Below you'll find the transverse speed of sound, formation energy and estimated Vickers hardness of 17 crystals that contain arsenic. Everything was calculated in SevenNet at the SevenNet-0 level. The mean atomic mass is fixed by the formula alone and isn't an output of the calculations.

| crystal | structure | transverse speed of sound (km/s) | mean atomic mass (u) | formation energy (eV/atom) | estimated Vickers hardness (GPa) |
|---|---|---|---|---|---|
| In3SbAs2 | Cm | 1.6 | 102.68 | -0.184 | 2.1 |
| In4Sb2AsP | Pc | 1.5 | 101.09 | -0.141 | 1.8 |
| In3SbAsP | P3m1 | 1.6 | 95.35 | -0.160 | 2.1 |
| In4SbAsP2 | P-42m | 1.8 | 89.74 | -0.164 | 2.4 |
| Ga3InSb2As2 | Cmm2 | 1.8 | 89.67 | -0.204 | 2.6 |
| In6SbAs2P3 | P31m | 1.9 | 87.79 | -0.184 | 2.8 |
| Al3In3SbAs3P2 | P31m | 2.3 | 69.49 | -0.323 | 3.4 |
| GaInAsN | I2_12_12_1 | 1.8 | 68.37 | -0.007 | 2.8 |
| Al4BSb3As2 | Cm | 2.3 | 63.39 | -0.120 | 3.5 |
| Al3GaSbAs2P | Pm | 2.7 | 56.66 | -0.403 | 4.1 |
| Al4BSbAs4 | Imm2 | 2.7 | 54.02 | -0.261 | 4.6 |
| Al6Sb2AsP3 | Pm | 2.9 | 47.77 | -0.424 | 4.2 |
| Al4SbAsP2 | P-42m | 3.1 | 45.82 | -0.456 | 4.7 |
| Al4As3P | P3m1 | 3.2 | 45.46 | -0.525 | 5.3 |
| Al5As3P2 | R3m | 3.4 | 42.16 | -0.553 | 5.4 |
| Al3BAs2P2 | Pm | 3.3 | 37.94 | -0.331 | 5.2 |
| GaB4AsP4 | R3m | 3.6 | 31.18 | -0.221 | 7.4 |

Of all the crystals listed, GaB4AsP4 comes out with the highest transverse speed of sound, 3.6 km/s, while In4Sb2AsP has the lowest, 1.5 km/s. There's a general trend here: the higher the estimated Vickers hardness, the higher the transverse speed of sound, more or less.

Al4BSbAs4 and Al6Sb2AsP3 don't follow the trend. The estimated Vickers hardness of Al4BSbAs4 is 4.6 GPa, that of Al6Sb2AsP3 4.2 GPa, yet Al4BSbAs4 has the lower transverse speed of sound: 2.7 km/s against 2.9 km/s. Of the crystals listed, 8 contain indium. Their transverse speed of sound averages 1.8 km/s, against 3.0 km/s for the remaining ones.